## Properties of crystals that contain manganese: density of states near the Fermi level, maximum atomic spin moment and degree of spin polarisation near the Fermi level

Calculations with optB88-vdW, performed in VASP, provide the density of states near the Fermi level, maximum atomic spin moment and degree of spin polarisation near the Fermi level of the 10 crystals that contain manganese shown below. For the relaxation of the structures, which was done first, PBEsol was used.

| crystal | structure | DOS within 0.2 eV of the Fermi level (states/eV per atom) | max. spin moment of an atom (μB) | degree of spin polarisation (%) |
|---|---|---|---|---|
| MnSi | P6_3/mmc | 0.98 | 2.04 | 7.24 |
| MnCo2Pd | P2_1/m | 1.48 | 1.34 | 15.54 |
| MnB | Cmcm | 0.65 | 1.68 | 17.81 |
| Mn4AlGaC2 | P-6m2 | 0.63 | 1.69 | 22.02 |
| BaNbMnP2 | I-4m2 | 0.53 | 2.23 | 25.89 |
| BaNbMnAs2 | I-4m2 | 0.49 | 2.63 | 27.02 |
| Mn3Co3Ni2N2 | P4mm | 1.18 | 2.49 | 29.47 |
| BaNbMnSb2 | I-4m2 | 0.56 | 3.02 | 30.18 |
| MnFe2CoNi4 | Pmmm | 0.91 | 3.09 | 38.74 |
| BaNbMnBi2 | I-4m2 | 0.52 | 3.10 | 42.39 |

There is a general tendency for the degree of spin polarisation near the Fermi level to be higher when the maximum atomic spin moment is larger. Compared with MnB, MnSi has a larger maximum atomic spin moment (2.04 μB versus 1.68 μB) but a lower degree of spin polarisation near the Fermi level (7.24 % versus 17.81 %), contrary to the general pattern. Separating the 4 crystals that contain niobium from the rest gives mean maximum atomic spin moment values of 2.75 μB and 2.06 μB respectively.